# Calculated band gap, electron affinity and ionisation energy of films with (11-20) faces that contain selenium

The following table reports the band gap, electron affinity and ionisation energy of 13 films with (11-20) faces that contain selenium. All values were computed at the HSE06@PBE level with GPAW 26.7.0. All structures used here were relaxed beforehand with PBE.

```
crystal            crystal structure    film  band gap (eV)  electron affinity (eV)  ionisation energy (eV)
Cd2HgSeS2(11-20)                P3m1   8.5 Å            2.0                    4.42                   6.388
MgZnSeS(11-20)                  P3m1  16.1 Å            3.1                    3.53                   6.661
SnPbTeSe(11-20)                  R3m   8.9 Å            1.3                    3.63                   4.884
ZnCdSe2(11-20)                   R3m   6.3 Å            2.5                    3.85                   6.303
Pb3Te2Se(11-20)                P-3m1   9.1 Å            1.4                    3.68                   5.108
MgCdSeS(11-20)                   R3m   4.2 Å            3.5                    3.41                   6.909
Zn2CdSe3(11-20)                 P3m1   6.2 Å            2.6                    3.80                   6.355
Li3LaSeC(11-20)                 P3m1  10.1 Å            1.6                    1.69                   3.248
RbLuSe2(11-20)                  R-3m   6.2 Å            2.5                    2.17                   4.625
SrSnSe2(11-20)                  R-3m   8.8 Å            2.1                    2.34                   4.456
Mg3Se2S(11-20)                  P3m1   8.3 Å            3.8                    3.15                   6.908
Ge2SnTeSe2(11-20)               P3m1   8.3 Å            1.2                    3.93                   5.099
Cd3TeSe2(11-20)                 P3m1   9.0 Å            1.9                    4.11                   6.054
```

The highest ionisation energy in the table is that of MgCdSeS(11-20), at 6.909 eV, whereas Li3LaSeC(11-20), at 3.248 eV, has the lowest. There is a tendency for the ionisation energy to increase along with the band gap: crystals with a larger band gap mostly have a higher ionisation energy. An exception is SrSnSe2(11-20): its band gap (2.1 eV) is larger than that of Pb3Te2Se(11-20) (1.4 eV), yet its ionisation energy (4.456 eV) is lower than that of Pb3Te2Se(11-20) (5.108 eV). Averaged over the 4 crystals that contain sulfur, the ionisation energy is 6.716 eV, and over the others 5.126 eV.